Calculations with rev-vdW-DF2 in VASP yield the work function and energy above the bulk for 10 sheets that contain niobium. These values make up the table.

| crystal | form | work function (eV) | energy above the bulk (J/m²) |
|---|---|---|---|
| HfNbTe2Se2 | single layer | 4.894 | 0.389 |
| NbCrTe4 | single layer | 4.829 | 0.388 |
| NbBiCl | 4 layers | 4.067 | 0.298 |
| NbSe2 | 3 layers | 5.815 | 0.447 |
| NbSbSe4 | single layer | 5.487 | 0.304 |
| NbW3S8 | single layer | 5.975 | 0.440 |
| TaNbPdS6 | single layer | 5.780 | 0.376 |
| NbW3Se4S4 | single layer | 5.705 | 0.407 |
| NbCrSe4 | 2 layers | 5.356 | 0.380 |
| NbS2 | 3 layers | 6.306 | 0.411 |

As a rule, a larger work function goes with a higher energy above the bulk, though the rule need not hold for every pair. The tendency does not hold for NbSbSe4 and NbCrTe4. Although the work function is larger for NbSbSe4, at 5.487 eV compared with 4.829 eV, its energy above the bulk of 0.304 J/m² is lower than the 0.388 J/m² of NbCrTe4. The 4 crystals that contain sulfur have a mean work function of 5.941 eV. The others average 5.075 eV.